Table of substitution energy and distance to the site's neighbours for point defects in crystals that contain tantalum

Calculations with SevenNet-l3i5+D3(BJ) in SevenNet gave the substitution energy and distance to the site's neighbours of 6 point defects in crystals that contain tantalum. The table shows the results.

| crystal | crystal structure | defect | substitution energy (eV) | mean distance to neighbours (Å) |
|---|---|---|---|---|
| Lu2TaNbO8 | P2 | P-doped, cell of 24 atoms | 6.923 | 2.3731 |
| TaAs | I4_1md | Nb-doped, cell of 36 atoms | −0.301 | 2.6137 |
| Ta2O5 | C2/m | N-doped, cell of 28 atoms | 4.534 | 1.8965 |
| TaAlFe2 | Heusler | Mn-doped, cell of 32 atoms | 0.308 | 2.5427 |
| TaBiO4 | P-1 | Ge-doped, cell of 24 atoms | 1.256 | 2.3709 |
| Ta3N5 | Cmcm | Re-doped, cell of 48 atoms | 3.899 | 2.0694 |

The distance to the site's neighbours is largest for Nb-doped TaAs, at 2.6137 Å. It is smallest for N-doped Ta2O5, at 1.8965 Å. There is an inverse trend between the distance to the site's neighbours and the substitution energy. Crystals with a larger distance to the site's neighbours mostly show a lower substitution energy. P-doped Lu2TaNbO8 and Re-doped Ta3N5 break the pattern. The distance to the site's neighbours is 2.3731 Å for P-doped Lu2TaNbO8 and 2.0694 Å for Re-doped Ta3N5. The substitution energy is 6.923 eV for P-doped Lu2TaNbO8 and 3.899 eV for Re-doped Ta3N5, so that of P-doped Lu2TaNbO8 is higher. The distance to the site's neighbours of P-doped Lu2TaNbO8 (2.3731 Å) is close to that of Ge-doped TaBiO4 (2.3709 Å). The substitution energy is not. It is 6.923 eV for P-doped Lu2TaNbO8 and 1.256 eV for Ge-doped TaBiO4. All defects are neutral, and their energies refer to exchange of atoms with the pure elements.